Table of change in volume per atom and substitution energy for point defects in crystals that contain silver

Listed below are 14 point defects in crystals that contain silver with their change in volume per atom and substitution energy, all calculated with SevenNet-l3i5 using SevenNet.

| crystal | crystal structure | defect | change in volume (%) | substitution energy (eV) |
|---|---|---|---|---|
| Ag2Se | P2_12_12_1 | Bi-doped, cell of 24 atoms | 5.014 | 0.64 |
| GaInCuAgSe4 | I-4 | Cd-doped, cell of 32 atoms | 2.526 | -0.54 |
| Ag2GeS3 | Cmc2_1 | Sn-doped, cell of 36 atoms | 1.489 | -0.03 |
| TaAgS3 | Cmcm | Zr-doped, cell of 30 atoms | 1.305 | -1.16 |
| SrAgAs | P6_3/mmc | Mg-doped, cell of 24 atoms | 0.955 | -0.15 |
| Li2AgSn | F-43m | Mg-doped, cell of 32 atoms | 0.807 | 0.05 |
| CuAg2PSe4 | I-4 | Si-doped, cell of 40 atoms | 0.144 | -1.09 |
| AlNiAg | I4mm | Co-doped, cell of 27 atoms | -0.035 | 0.44 |
| Ta2AgSb3 | P-4m2 | Mg-doped, cell of 24 atoms | -0.082 | -0.50 |
| ScAgGe | P-62m | Al-doped, cell of 54 atoms | -0.125 | 0.19 |
| Hf2AgSb3 | P-4m2 | Nb-doped, cell of 24 atoms | -1.069 | 1.00 |
| Ag | fcc | Co-doped, cell of 27 atoms | -1.454 | 1.29 |
| In5AgSe4S4 | P-42m | N-doped, cell of 28 atoms | -3.018 | 2.90 |
| SrAg2 | Imma | Hf-doped, cell of 24 atoms | -3.776 | 2.56 |

The substitution energy tends to fall as the change in volume per atom rises across the table. An exception appears when Bi-doped Ag2Se is compared with Si-doped CuAg2PSe4. With a change in volume per atom of 5.014 % against 0.144 %, Bi-doped Ag2Se has the larger change in volume per atom, while its substitution energy (0.64 eV) is higher than that of Si-doped CuAg2PSe4 (-1.09 eV). Among these crystals, the substitution energy is highest for N-doped In5AgSe4S4 (2.90 eV) and lowest for Zr-doped TaAgS3 (-1.16 eV). Defect energies are computed for neutral defects. The atoms involved are exchanged with the pure elements.